# Crystals of the CsCl type compared by mean nearest-neighbour distance and density

The table below lists the mean nearest-neighbour distance and density of 6 crystals of the CsCl type, as calculated with GAM in VASP 6.6.1. The column giving the mean atomic mass follows from the formula and therefore carries no computational uncertainty.

\begin{tabular}{lrrr}
\hline
crystal & mean atomic mass (u) & mean nearest-neighbour distance (Å) & density (g/cm³) \\
\hline
TaPt & 188.01 & 2.8085 & 18.309 \\
NbPt & 143.99 & 2.8155 & 13.916 \\
VPt & 123.01 & 2.7254 & 13.107 \\
TiPt & 121.47 & 2.7567 & 12.508 \\
AlAg & 67.43 & 2.8081 & 6.568 \\
AlNi & 42.84 & 2.5003 & 5.912 \\
\hline
\end{tabular}

The order of the crystals by mean atomic mass coincides fully with their order by density. Of all entries, the density is highest for TaPt and lowest for AlNi, the values being 18.309 g/cm³ and 5.912 g/cm³ respectively.